PET-MAD-S 1.6 calculations in UPET supplied the volume per atom, longitudinal speed of sound and Debye temperature of the 10 crystals that contain cadmium in the following table.

| crystal | volume per atom (Å³) | longitudinal speed of sound (km/s) | elastic Debye temperature (K) |
|---|---|---|---|
| CaCdF4 (Pmmn) | 13.2 | 5.4 | 371.6 |
| BaSrCd4P4 (C2/m) | 24.9 | 4.3 | 281.7 |
| CdSe (rock salt) | 22.9 | 3.9 | 244.6 |
| Cd4Se3S (P-43m) | 27.9 | 3.7 | 186.6 |
| LaY2Cd3 (P-3m1) | 27.4 | 3.6 | 204.6 |
| ZrCd3 (Cu3Au type) | 21.1 | 3.4 | 193.3 |
| CdPbTeSe (R3m) | 28.7 | 3.1 | 166.6 |
| CdHg2SnTe4 (Pmmm) | 29.3 | 3.0 | 166.7 |
| CdHg2Te2Se (P3m1) | 33.5 | 2.8 | 127.7 |
| La3CdHg2 (P-3m1) | 29.8 | 2.7 | 116.8 |

On the whole, the Debye temperature is higher where the longitudinal speed of sound is higher. An exception is Cd4Se3S: its longitudinal speed of sound is higher than that of LaY2Cd3 (3.7 km/s against 3.6 km/s), yet its Debye temperature is lower (186.6 K against 204.6 K). No crystal in the table exceeds CaCdF4 in Debye temperature (371.6 K), and none falls below La3CdHg2 (116.8 K). Dividing the table by whether the crystals contain mercury gives a mean Debye temperature of 137.1 K for the 3 that do and 235.6 K for those that do not.